## Calculated volume per atom, maximum zone-centre phonon frequency without LO shift and formation energy of crystals of space group R-3c

For a first look at crystals of space group R-3c, the table shows the volume per atom, maximum zone-centre phonon frequency without LO shift and formation energy of 12 of them, as calculated with MACE-MPA-0 in MACE 0.3.16. You do not need a calculation for the mean atomic mass: it comes straight from the formula.

\begin{tabular}{lrrrr}
\hline
crystal & volume per atom (Å³) & max. phonon at Γ, no LO shift (cm⁻¹) & formation energy (eV/atom) & mean atomic mass (u) \\
\hline
LaLuO3 & 14.754 & 633.37 & -3.687 & 72 \\
NbCu5 & 13.278 & 223.25 & 0.153 & 68 \\
AlGaSe3 & 22.670 & 264.55 & -0.536 & 67 \\
CrMo2N3 & 9.438 & 622.84 & -0.387 & 48 \\
LiTaO3 & 10.951 & 898.55 & -2.864 & 47 \\
AlGaS3 & 18.709 & 383.58 & -0.694 & 39 \\
InBO3 & 10.886 & 1170.51 & -2.211 & 35 \\
ZnCS3 & 17.680 & 855.40 & 0.018 & 35 \\
CdCO3 & 11.979 & 1350.02 & -1.524 & 34 \\
AlGaO3 & 9.480 & 670.58 & -2.489 & 29 \\
Mg4PdO6 & 11.132 & 639.98 & -2.001 & 27 \\
MgCO3 & 9.663 & 1400.04 & -2.219 & 17 \\
\hline
\end{tabular}

Crystals with a higher maximum zone-centre phonon frequency without LO shift mostly have a lower mean atomic mass. The trend is not followed by InBO3 and Mg4PdO6. The maximum zone-centre phonon frequency without LO shift of InBO3 is higher (1170.51 cm⁻¹, against 639.98 cm⁻¹ for Mg4PdO6), while the mean atomic mass of InBO3, at 35 u, is higher than the 27 u of Mg4PdO6. A similar maximum zone-centre phonon frequency without LO shift does not mean a similar mean atomic mass: LaLuO3 and Mg4PdO6 have 633.37 cm⁻¹ and 639.98 cm⁻¹, but 72 u and 27 u. Of all the crystals in the table, MgCO3 has the highest maximum zone-centre phonon frequency without LO shift, 1400.04 cm⁻¹, and NbCu5 has the lowest, 223.25 cm⁻¹.